Defect formation energy and maximum shift of a host atom of point defects in crystals that contain iridium

For 17 point defects in crystals that contain iridium, we calculated the defect formation energy and maximum shift of a host atom with MACE-MPA-0, using MACE 0.3.16. The results are collected in the following table.

```
crystal      crystal structure                                                                        defect  defect formation energy (eV)  max. shift of a host atom (Å)
CoIr                      R-3m        Co vacancy, −1.5% biaxial strain in the (0001) plane, cell of 31 atoms                          1.73                           0.02
Ir5Ru3                    Amm2                                    Ru vacancy (site 1 of 3), cell of 31 atoms                          1.82                           0.03
RhIrO4                    Cmmm                                           Ir-on-Rh antisite, cell of 24 atoms                          0.05                           0.03
IrRu                   WC type                                                  Ru vacancy, cell of 35 atoms                          2.02                           0.03
Co3Ir                    P-6m2                                           Co-on-Ir antisite, cell of 36 atoms                          0.01                           0.04
Al4Co2NiIr                Pmm2                    Al vacancy (next to 2 Co, 4 Ir and 2 Ni), cell of 31 atoms                          2.56                           0.05
Al3CoCuIr                 P4mm             Co-on-Al antisite (next to 6 Al, 4 Co and 4 Ir), cell of 24 atoms                          1.68                           0.06
Al2CuIr                   Cmme                                                  Cu vacancy, cell of 31 atoms                          0.91                           0.07
PaIr3                   P4/mmm  Ir-on-Pa antisite, +2.4% biaxial strain in the (001) plane, cell of 32 atoms                          2.21                           0.08
NiPd2IrGe2               P-4m2                                           Ir-on-Ni antisite, cell of 24 atoms                          0.89                           0.09
AlIr                 CsCl type                                                  Ir vacancy, cell of 31 atoms                          1.65                           0.09
Ti4Ni3IrSi4                 Pm                                    Ni vacancy (site 1 of 3), cell of 23 atoms                          2.21                           0.17
NiIrAs                  P4/nmm                                           Ir-on-As antisite, cell of 24 atoms                          1.68                           0.23
Ba2IrO4                 I4/mmm                                                  Ir vacancy, cell of 34 atoms                          0.29                           0.35
SrIrO3                    Cmcm                                                  Ir vacancy, cell of 29 atoms                          1.53                           0.60
CuIrGeS4                  Imma                     S vacancy (next to 1 Cu, 1 Ge and 2 Ir), cell of 27 atoms                          2.21                           0.65
Ir                         hcp                                             Ir interstitial, cell of 37 atoms                          8.68                           1.10
```

Knowing the maximum shift of a host atom of a crystal here does not tell you much about its defect formation energy. The Ir interstitial in Ir has the highest defect formation energy of all entries (8.68 eV), while the Co-on-Ir antisite in Co3Ir has the lowest (0.01 eV).

The defects are neutral, and their energies are given for atoms exchanged with the pure elements.